PBEsol calculations performed in VASP provide the density of states near the Fermi level and surface energy of the 13 films with (110) faces that contain rhodium collected here.

| crystal | crystal structure | film | DOS within 0.2 eV of the Fermi level (states/eV per atom) | surface energy (J/m²) |
|---|---|---|---|---|
| Hf2VRh(110) | P4/mmm | 4.5 Å | 1.154 | 1.9 |
| Al4CoRh2Ru(110) | P4mm | 4.2 Å | 1.037 | 2.5 |
| YRh(110) | CsCl type | 12.0 Å | 0.652 | 1.4 |
| AlCo2Rh(110) | Pmmm | 6.3 Å | 1.239 | 1.9 |
| LiRh2As(110) | Heusler | 10.3 Å | 0.426 | 1.2 |
| Al3Rh(110) | P4/mmm | 4.0 Å | 0.570 | 1.6 |
| Al2CuRh(110) | P4/mmm | 8.4 Å | 0.429 | 1.6 |
| Fe2CoRh(110) | P4/mmm | 4.1 Å | 0.723 | 2.3 |
| Al2NiRh(110) | P4/mmm | 10.4 Å | 0.467 | 1.9 |
| Co4Rh(110) | I4/m | 7.9 Å | 1.288 | 2.9 |
| InRh(110) | CsCl type | 11.3 Å | 0.408 | 1.2 |
| Li2GaRh(110) | F-43m | 8.4 Å | 0.438 | 1.2 |
| Al2RhIr(110) | P4/mmm | 8.4 Å | 0.432 | 2.1 |

The highest density of states near the Fermi level in the table belongs to Co4Rh(110) (1.288 states/eV per atom), the lowest density of states near the Fermi level to InRh(110) (0.408 states/eV per atom). A higher surface energy is, for most entries, accompanied by a higher density of states near the Fermi level. Compared with YRh(110), Al2RhIr(110) combines a higher surface energy (2.1 J/m² versus 1.4 J/m²) with a lower density of states near the Fermi level (0.432 states/eV per atom versus 0.652 states/eV per atom), contrary to the tendency stated above. The comparison of Fe2CoRh(110) with AlCo2Rh(110) also departs from the trend. Although the surface energy of Fe2CoRh(110) is higher (2.3 J/m² compared with 1.9 J/m²), its density of states near the Fermi level of 0.723 states/eV per atom is lower than the 1.239 states/eV per atom found for AlCo2Rh(110). The 4 crystals that contain cobalt have a mean density of states near the Fermi level of 1.072 states/eV per atom, compared with 0.553 states/eV per atom for the others.